### Minimum optical phonon frequency and lattice parameter a of crystals of space group P6_3/mcm

Here we consider 7 crystals of space group P6_3/mcm and report their minimum optical phonon frequency and lattice parameter a, which were calculated at the r2SCAN level with the unnamed plane-wave code. Note that the mean atomic mass is determined by the composition, not by the calculations.

| crystal | min. optical phonon at Γ (cm⁻¹) | mean atomic mass (u) | a (Å) |
|---|---|---|---|
| La5Pb3C | -28.59 | 147.6 | 9.565 |
| La5Sb3 | 53.66 | 132.5 | 9.578 |
| La5Pb3 | 11.79 | 164.5 | 9.591 |
| La5Pb3Cl | 38.12 | 150.2 | 9.743 |
| La5In3 | -44.36 | 129.9 | 9.515 |
| Ba3P | 42.88 | 110.7 | 8.207 |
| La5Pb3Br | 38.29 | 155.1 | 9.799 |

On the whole, the mean atomic mass is higher where the lattice parameter a is larger, although the trend is not strict. Not every pair follows this pattern. Although La5Sb3 has a larger lattice parameter a than La5Pb3C, 9.578 Å versus 9.565 Å, its mean atomic mass of 132.5 u is lower than that of La5Pb3C, which is 147.6 u. Averaged over the 4 crystals that contain lead, the lattice parameter a is 9.675 Å, while the remaining crystals average 9.100 Å. At one end of the range stands La5Pb3Br, with a lattice parameter a of 9.799 Å, and at the other Ba3P, with 8.207 Å.

When reading the phonon frequencies in this table, it helps to recall that a negative value marks an imaginary frequency. This tells us that the structure would not remain stable in this form.